Crystals that contain iodine: formation energy, density and mean nearest-neighbour distance

Below are formation energy, density and mean nearest-neighbour distance for 15 crystals that contain iodine. Every value comes from PET-OMat-S+D3(BJ) calculations done in UPET 0.3.1.

| crystal | structure | formation energy (eV/atom) | density (g/cm³) | mean nearest-neighbour distance (Å) |
|---|---|---|---|---|
| CsSrICl2 | P4mm | −2.37 | 3.31 | 3.0772 |
| Ca2PI | R-3m | −1.58 | 3.47 | 2.9476 |
| Rb2SnPbI6 | P4/mmm | −1.17 | 4.33 | 3.3579 |
| CsSnI3 | cubic perovskite | −1.23 | 4.40 | 3.3572 |
| SrPbAsI | Pmm2 | −0.70 | 4.53 | 2.9392 |
| CsRbGe2I6 | P4/mmm | −1.09 | 4.55 | 3.1887 |
| CsRbPb2I6 | P4/mmm | −1.23 | 4.66 | 3.3974 |
| CaPb3I8 | P-3m1 | −1.20 | 5.63 | 3.1747 |
| Bi3SbI12 | R3 | −0.76 | 5.66 | 3.0611 |
| Ag2HgI4 | P-42m | −0.47 | 6.02 | 2.8207 |
| Ag2HgI4 | I-4 | −0.48 | 6.08 | 2.8234 |
| PbI2 | P3m1 | −0.94 | 6.10 | 3.2382 |
| Cu2HgI4 | P-42m | −0.41 | 6.20 | 2.6319 |
| CuAgI2 | P2_1/m | −0.33 | 6.49 | 2.6862 |
| BiTeI | P3m1 | −0.49 | 6.86 | 3.1117 |

- Range of formation energy: from −2.37 eV/atom for CsSrICl2 up to −0.33 eV/atom for CuAgI2.
- Crystals with a higher formation energy tend to have a higher density as well, though not in every case.
- Compared with CaPb3I8, SrPbAsI has a higher formation energy, −0.70 eV/atom against −1.20 eV/atom, and nevertheless a lower density, 4.53 g/cm³ against 5.63 g/cm³.
- The 4 crystals that contain caesium have a mean formation energy of −1.48 eV/atom, against −0.78 eV/atom for the rest.